Effective electron mass and bulk modulus across a set of crystals of space group Pm-3m that contain oxygen

The workflow computed effective electron mass and bulk modulus for 8 crystals of space group Pm-3m that contain oxygen. It used PBEsol as the method and VASP as the program. The results are collected in the following table.

<table>
<tr><th>crystal</th><th>electron mass (mₑ)</th><th>bulk modulus (GPa)</th></tr>
<tr><td>Na3AuO</td><td>0.23</td><td>35</td></tr>
<tr><td>Ba3MgO4</td><td>0.25</td><td>84</td></tr>
<tr><td>Mg4SeO3</td><td>0.26</td><td>110</td></tr>
<tr><td>Ca4S3O</td><td>0.41</td><td>67</td></tr>
<tr><td>Sr4SeO3</td><td>0.45</td><td>68</td></tr>
<tr><td>Ba4SeO3</td><td>0.45</td><td>58</td></tr>
<tr><td>Ca4SeO3</td><td>0.47</td><td>82</td></tr>
<tr><td>Li8SeO3</td><td>0.56</td><td>62</td></tr>
</table>

The largest effective electron mass in the table is that of Li8SeO3, 0.56 mₑ. The smallest is that of Na3AuO, 0.23 mₑ. No clear tendency links the effective electron mass to the bulk modulus in these data. Of the crystals in the table, 5 contain selenium. Their mean effective electron mass is 0.44 mₑ. For the rest the mean is 0.30 mₑ.